The density and formation energy of 17 crystals of space group R3m were computed with PET-OMAD-S in UPET. The table collects the results. Unlike the other columns, the mean atomic mass comes from the formula, not from the calculations.

```json
[
  {"crystal": "HgPb3Se4", "density (g/cm³)": 6.726, "formation energy (eV/atom)": -0.2736, "mean atomic mass (u)": 142.3},
  {"crystal": "Ge11Pb3", "density (g/cm³)": 6.362, "formation energy (eV/atom)": 0.1706, "mean atomic mass (u)": 101.5},
  {"crystal": "Ta3W2Si2C3", "density (g/cm³)": 13.039, "formation energy (eV/atom)": -0.3125, "mean atomic mass (u)": 100.3},
  {"crystal": "ZrZnSb2", "density (g/cm³)": 5.429, "formation energy (eV/atom)": 0.1096, "mean atomic mass (u)": 100.0},
  {"crystal": "Mg3Hg4Se5S2", "density (g/cm³)": 5.943, "formation energy (eV/atom)": -0.6494, "mean atomic mass (u)": 95.3},
  {"crystal": "AlGa4Sb5", "density (g/cm³)": 5.303, "formation energy (eV/atom)": -0.1225, "mean atomic mass (u)": 91.5},
  {"crystal": "TaNbC2", "density (g/cm³)": 8.952, "formation energy (eV/atom)": -0.0139, "mean atomic mass (u)": 74.5},
  {"crystal": "Ga3AlAs4", "density (g/cm³)": 4.885, "formation energy (eV/atom)": -0.3398, "mean atomic mass (u)": 67.0},
  {"crystal": "Si5Ge2Sn3", "density (g/cm³)": 4.369, "formation energy (eV/atom)": 0.1248, "mean atomic mass (u)": 64.2},
  {"crystal": "NaScTeS", "density (g/cm³)": 4.020, "formation energy (eV/atom)": -1.4437, "mean atomic mass (u)": 56.9},
  {"crystal": "GaBAsP", "density (g/cm³)": 4.665, "formation energy (eV/atom)": 0.0077, "mean atomic mass (u)": 46.6},
  {"crystal": "AlGa4P4N", "density (g/cm³)": 4.081, "formation energy (eV/atom)": -0.3922, "mean atomic mass (u)": 44.4},
  {"crystal": "Si9Ge5", "density (g/cm³)": 3.501, "formation energy (eV/atom)": 0.0108, "mean atomic mass (u)": 44.0},
  {"crystal": "HfSiGe4N8", "density (g/cm³)": 7.024, "formation energy (eV/atom)": -0.4835, "mean atomic mass (u)": 43.5},
  {"crystal": "Nb2Si3C5", "density (g/cm³)": 4.639, "formation energy (eV/atom)": 0.0476, "mean atomic mass (u)": 33.0},
  {"crystal": "Li2Zn", "density (g/cm³)": 2.787, "formation energy (eV/atom)": -0.0415, "mean atomic mass (u)": 26.4},
  {"crystal": "LiCSN", "density (g/cm³)": 1.334, "formation energy (eV/atom)": -0.3363, "mean atomic mass (u)": 16.3}
]
```

- Crystals with a higher density mostly have a higher mean atomic mass as well.
- The tendency does not hold for HfSiGe4N8 and Ga3AlAs4. Although the density of HfSiGe4N8 is higher (7.024 g/cm³ against 4.885 g/cm³), its mean atomic mass is lower (43.5 u against 67.0 u).
- Although Ga3AlAs4 has the heavier atoms, its density is lower than that of HfSiGe4N8. This follows from its larger volume per atom, 22.77 Å³ against 10.29 Å³.
- The density ranges from 1.334 g/cm³ for LiCSN to 13.039 g/cm³ for Ta3W2Si2C3.

The calculations say nothing about whether each of these crystals can be made. Some are known only on paper.